# Overview of the calculated band gaps of crystals that contain indium

The table collects the calculated band gaps of 18 crystals that contain indium, obtained with rVV10 as implemented in VASP 6.6.1. The geometries used here had been obtained beforehand by relaxation with r2SCAN. The mean atomic mass listed in the table is obtained from the formula alone, not from the calculations.

| crystal | mean atomic mass (u) | band gap (eV) |
|---|---|---|
| Nb3In (Pm-3n) | 98.38 | 0.000 |
| InSn3 (I-42d) | 117.74 | 0.000 |
| GaInCuO4 (R3m) | 44.58 | 0.000 |
| Ba3Al2In2 (Immm) | 99.37 | 0.000 |
| YIn3 (Cu3Au type) | 108.34 | 0.000 |
| Al2GaIn2Sb5 (R3m) | 96.21 | 0.000 |
| LaInAg2Se2O2 (P4mm) | 82.43 | 0.000 |
| InMoO4 (Cmmm) | 45.79 | 0.197 |
| Al2GaIn2N5 (R3m) | 42.34 | 0.670 |
| GaInCdO4 (R3m) | 51.56 | 0.695 |
| Ga2InAg3S6 (C2/m) | 64.19 | 0.802 |
| InAgS2 (R-3m) | 71.70 | 0.802 |
| Al2GaIn2P5 (R3m) | 50.82 | 0.967 |
| Ga2InP3 (I-4m2) | 57.86 | 1.007 |
| In2O3 (R-3c) | 55.53 | 1.078 |
| InGaZnO4 (R3m) | 44.85 | 1.249 |
| LiInO2 (I4_1/amd) | 38.44 | 1.900 |
| MgGaInO4 (R3m) | 38.98 | 2.059 |

In most cases, the band gap is smaller where the mean atomic mass is higher. The tendency does not hold for InAgS2 and GaInCuO4. With a mean atomic mass of 71.70 u, InAgS2 exceeds GaInCuO4 (44.58 u), but its band gap, 0.802 eV, is larger than that of GaInCuO4, 0.000 eV. In the comparison of In2O3 with Al2GaIn2N5, a similar deviation is observed. The higher mean atomic mass is found for In2O3, with 55.53 u against 42.34 u, while the band gap of In2O3, 1.078 eV, is larger than the 0.670 eV calculated for Al2GaIn2N5.